### Table of lattice parameter a, Fermi velocity and density of states near the Fermi level for crystals with the Heusler structure that contain nickel

The values below are lattice parameter a, Fermi velocity and density of states near the Fermi level of 12 crystals with the Heusler structure that contain nickel, computed with SCAN as implemented in VASP 6.6.1.

```
crystal  a (Å)  mean Fermi velocity (×10⁵ m/s)  DOS within 0.2 eV of the Fermi level (states/eV per atom)
InNi2Sb   6.30                             4.6                                                        0.5
ZrInNi2   6.24                             3.5                                                        0.7
ZrNi2Sn   6.24                             4.0                                                        0.5
MgNi2Sn   6.07                             6.6                                                        0.5
ZrAlNi2   6.06                             3.7                                                        0.7
ZrGaNi2   6.04                             3.4                                                        0.7
Al2NiAg   6.01                            11.3                                                        0.2
Ni2RuSn   5.96                             1.7                                                        1.0
LiAl2Ni   5.82                             9.8                                                        0.2
Ni2RuGe   5.76                             1.9                                                        1.0
AlGaNi2   5.71                             7.3                                                        0.4
Ni2SiGe   5.70                             6.7                                                        0.3
```

Of all entries, Al2NiAg has the highest Fermi velocity, 11.3 ×10⁵ m/s, and Ni2RuSn the lowest, 1.7 ×10⁵ m/s. In this table, the density of states near the Fermi level tends to fall as the Fermi velocity rises.

The tendency does not hold for AlGaNi2 and Ni2SiGe. With 7.3 ×10⁵ m/s against 6.7 ×10⁵ m/s, AlGaNi2 leads in Fermi velocity, while its density of states near the Fermi level of 0.4 states/eV per atom is higher than the 0.3 states/eV per atom of Ni2SiGe. The 4 crystals that contain aluminium have a mean Fermi velocity of 8.0 ×10⁵ m/s, the others a mean of 4.0 ×10⁵ m/s. Down one group, with everything else unchanged, the Fermi velocity changes direction along the way: ZrAlNi2 3.7 ×10⁵ m/s, ZrGaNi2 3.4 ×10⁵ m/s, ZrInNi2 3.5 ×10⁵ m/s.